Effective hole mass, band gap and volume per atom across crystals that contain mercury

The table lists effective hole mass, band gap and volume per atom for 7 crystals that contain mercury, calculated with PBE in the unnamed code. Mean atomic masses are taken from the formulas, not from the calculations.

<table>
<tr><th>crystal</th><th>structure</th><th>hole mass (mₑ)</th><th>band gap (eV)</th><th>mean atomic mass (u)</th><th>volume per atom (Å³)</th></tr>
<tr><td>Cs2HgPdI3Cl3</td><td>Fmm2</td><td>1.474</td><td>1.35</td><td>105.99</td><td>39.3</td></tr>
<tr><td>HgSnPb4S6</td><td>P-3m1</td><td>0.310</td><td>0.42</td><td>111.70</td><td>25.8</td></tr>
<tr><td>Cs2HgPdICl5</td><td>I4mm</td><td>0.641</td><td>1.36</td><td>87.70</td><td>34.6</td></tr>
<tr><td>Mg5Hg2Te6Se</td><td>Imm2</td><td>0.494</td><td>1.09</td><td>97.66</td><td>33.9</td></tr>
<tr><td>Sr4HgSnS6</td><td>P-3m1</td><td>2.021</td><td>1.27</td><td>71.84</td><td>26.4</td></tr>
<tr><td>ZnHg2Se3</td><td>C2</td><td>1.059</td><td>1.04</td><td>117.25</td><td>27.2</td></tr>
<tr><td>CaHgGeSe3</td><td>P-6</td><td>0.894</td><td>0.66</td><td>91.70</td><td>32.6</td></tr>
</table>

- Of the crystals listed, Cs2HgPdICl5 has the largest band gap (1.36 eV) and HgSnPb4S6 the smallest band gap (0.42 eV).
- A larger volume per atom generally goes with a larger band gap in this set.
- CaHgGeSe3 departs from this. Its volume per atom is larger than that of Sr4HgSnS6 (32.6 Å³ against 26.4 Å³), yet its band gap is smaller (0.66 eV against 1.27 eV).

As is usual for PBE, the calculated band gaps tend to fall below measured values. PBE usually gives volumes slightly larger than measured, and so densities slightly too low.